Volume per atom and Young's modulus of crystals that contain molybdenum

This table gathers calculated volume per atom and Young's modulus for 15 crystals that contain molybdenum. The calculations were done in SIESTA with LDA.

| crystal | structure | volume per atom (Å³) | Young's modulus (GPa) |
|---|---|---|---|
| TiMoN2 | P-3m1 | 9.5 | 588 |
| MoN | WC type | 9.8 | 502 |
| AlMo3 | Pm-3n | 14.7 | 335 |
| ReMoO6 | P4/mmm | 13.2 | 333 |
| AlPtMo6 | Pm-3 | 14.9 | 331 |
| AlRu2Mo | Heusler | 13.7 | 268 |
| AgMo3 | Cu3Au type | 15.1 | 264 |
| Sr2CaMoO6 | Fm-3m | 13.5 | 152 |
| WMo3S8 | Imm2 | 16.9 | 124 |
| WMoTe2S2 | P-6m2 | 20.3 | 101 |
| MoTeSe | P-6m2 | 21.9 | 101 |
| TaMoS4 | Pmmn | 17.5 | 100 |
| WMo3Te8 | Pmm2 | 24.2 | 95 |
| TiMoS4 | P-6m2 | 17.2 | 88 |
| HfMoS4 | P-6m2 | 18.4 | 76 |

TiMoN2 has the highest Young's modulus here, 588 GPa, while HfMoS4 has the lowest Young's modulus, 76 GPa. As a rule of thumb for this table, the Young's modulus is lower in crystals whose volume per atom is larger. MoTeSe and TiMoS4 go against this. Although MoTeSe has the larger volume per atom of the two, 21.9 Å³ against 17.2 Å³, its Young's modulus is higher, 101 GPa against 88 GPa. AlPtMo6 and Sr2CaMoO6 are another exception: AlPtMo6 has the larger volume per atom (14.9 Å³ against 13.5 Å³), yet its Young's modulus is higher, at 331 GPa compared with 152 GPa. The 5 crystals that contain sulfur have a mean Young's modulus of 98 GPa, the others one of 297 GPa.